For 13 crystals of space group P4/mmm, the elastic constant C13, minimum optical phonon frequency, elastic constant C12 and mean nearest-neighbour distance were computed with PET-OMat-S in UPET, and the results appear in the table.

| crystal | C13 (GPa) | min. optical phonon at Γ (cm⁻¹) | C12 (GPa) | mean nearest-neighbour distance (Å) |
|---|---|---|---|---|
| Ti2Fe4SnC | 164.72 | -268.62 | 146 | 2.446 |
| Al4Ni2CuAg | 123.22 | 74.89 | 57 | 2.564 |
| Zr2NiPd | 131.47 | 38.44 | 133 | 2.813 |
| Sr2VMnO6 | 86.05 | -292.45 | 89 | 2.069 |
| Mn2ZnPd | 101.13 | 133.28 | 128 | 2.667 |
| MnFe2Pt9 | 163.11 | 58.29 | 164 | 2.752 |
| LuCd2Pt | 52.16 | 32.03 | 117 | 2.914 |
| CrMoN2 | 134.87 | -223.50 | 256 | 2.094 |
| TaMo2 | 155.53 | 77.42 | 155 | 2.764 |
| Ba2TaMnO6 | 78.02 | 69.32 | 78 | 2.168 |
| Ti2CuRh | 142.69 | 103.94 | 161 | 2.669 |
| PdPt | 181.84 | 137.85 | 143 | 2.791 |
| Na4Mg2CS2 | 12.76 | 79.91 | 26 | 2.606 |

Crystals with a higher elastic constant C13 mostly had a higher elastic constant C12 as well. One exception was PdPt compared with CrMoN2. Its elastic constant C13 was higher, at 181.84 GPa versus 134.87 GPa, but its elastic constant C12, at 143 GPa, was lower than the 256 GPa of CrMoN2. The comparison of Al4Ni2CuAg with LuCd2Pt turned up a further case. The elastic constant C13 of Al4Ni2CuAg was higher (123.22 GPa versus 52.16 GPa), and yet the elastic constant C12 of Al4Ni2CuAg was lower (57 GPa versus 117 GPa). The elastic constant C13 ranged from 12.76 GPa for Na4Mg2CS2 to 181.84 GPa for PdPt. Where the table listed a negative phonon frequency, it was recording an imaginary one. Any imaginary frequency meant that the structure, as arranged here, was not stable.